Using VASP at the rev-vdW-DF2 level, the effective electron mass and band gap were computed for 9 crystals that contain tungsten, and the table below reports them.

```
crystal             electron mass (mₑ)  band gap (eV)
WMoO6 (Pmn2_1)                    0.77           1.23
CrWO6 (Amm2)                      0.54           0.97
WMoS6 (P4cc)                      0.38           0.84
WMoSe4 (Pmma)                     0.67           0.84
W2Te3Se (P3m1)                    0.44           0.72
NbReW2Se8 (Pmm2)                  0.62           0.66
WMo3Te3Se3S2 (Pm)                 0.63           0.66
WMo3Te6Se2 (P-6m2)                0.56           0.42
WMo3Te2S6 (Imm2)                  0.55           0.34
```

The largest band gap in this set belongs to WMoO6 (1.23 eV), and the smallest band gap belongs to WMo3Te2S6 (0.34 eV). In this table, effective electron mass and band gap show no clear relation to each other. With effective electron mass values of 0.54 mₑ and 0.55 mₑ, CrWO6 and WMo3Te2S6 are close in this respect, but their band gap values of 0.97 eV and 0.34 eV set them clearly apart.